**Computed density and density of states near the Fermi level across crystals of space group P-3m1**

We ran rev-vdW-DF2 calculations in Quantum ESPRESSO for 13 crystals of space group P-3m1. The table gives the resulting density and density of states near the Fermi level for each of them.

| crystal | density (g/cm³) | DOS within 0.2 eV of the Fermi level (states/eV per atom) |
|---|---|---|
| Ga2Ge2S5 | 4.2 | 0.101 |
| GaCCl | 4.2 | 0.121 |
| SrAl2Si2 | 2.9 | 0.133 |
| P | 2.7 | 0.195 |
| HfTeSe | 7.7 | 0.213 |
| TaSn2S6 | 5.2 | 0.244 |
| LiAuB2C2 | 6.6 | 0.267 |
| B2PN | 3.5 | 0.286 |
| ZrPdTe4 | 7.1 | 0.342 |
| PtTeSe | 9.7 | 0.359 |
| Cd3Te2Se | 7.1 | 0.416 |
| TiTaTe4 | 7.6 | 0.614 |
| PdReTe4 | 8.8 | 0.925 |

Crystals with a higher density mostly have a higher density of states near the Fermi level as well, though the trend is not strict. An exception to this trend shows up with Ga2Ge2S5 and P. Although Ga2Ge2S5 has the higher density of the two (4.2 g/cm³ against 2.7 g/cm³), its density of states near the Fermi level is lower, at 0.101 states/eV per atom against 0.195 states/eV per atom. HfTeSe and B2PN break the pattern as well: HfTeSe has the higher density (7.7 g/cm³ against 3.5 g/cm³), yet its density of states near the Fermi level is lower than that of B2PN (0.213 states/eV per atom against 0.286 states/eV per atom).